The table lists the band gap, density of states near the Fermi level and volume per atom of 11 crystals of space group R3m, which we calculate with r2SCAN in the unnamed code.

<table>
<tr><th>crystal</th><th>band gap (eV)</th><th>DOS within 0.2 eV of the Fermi level (states/eV per atom)</th><th>volume per atom (Å³)</th></tr>
<tr><td>AgInTe2</td><td>0.000</td><td>0.13</td><td>34.284</td></tr>
<tr><td>Ge5Pb3</td><td>0.000</td><td>0.33</td><td>28.434</td></tr>
<tr><td>AlSbAsP</td><td>0.000</td><td>0.35</td><td>26.847</td></tr>
<tr><td>InBAs2</td><td>0.000</td><td>0.05</td><td>20.787</td></tr>
<tr><td>Ta2Si3Ge3C2</td><td>0.000</td><td>0.47</td><td>15.944</td></tr>
<tr><td>ZrNbC</td><td>0.000</td><td>0.63</td><td>15.611</td></tr>
<tr><td>KLiBi2O6</td><td>0.000</td><td>1.08</td><td>14.856</td></tr>
<tr><td>ZrVSiN</td><td>0.000</td><td>0.53</td><td>13.475</td></tr>
<tr><td>TiNbN2</td><td>0.000</td><td>0.53</td><td>12.656</td></tr>
<tr><td>VWC2</td><td>0.000</td><td>0.58</td><td>12.059</td></tr>
<tr><td>CoNi2Cu2</td><td>0.000</td><td>0.80</td><td>10.910</td></tr>
</table>

Crystals with a higher density of states near the Fermi level mostly have a smaller volume per atom. KLiBi2O6 departs from this tendency. Its density of states near the Fermi level is higher than that of VWC2 (1.08 states/eV per atom against 0.58 states/eV per atom), but its volume per atom is larger (14.856 Å³ against 12.059 Å³). The largest value of the volume per atom belongs to AgInTe2 (34.284 Å³) and the smallest to CoNi2Cu2 (10.910 Å³).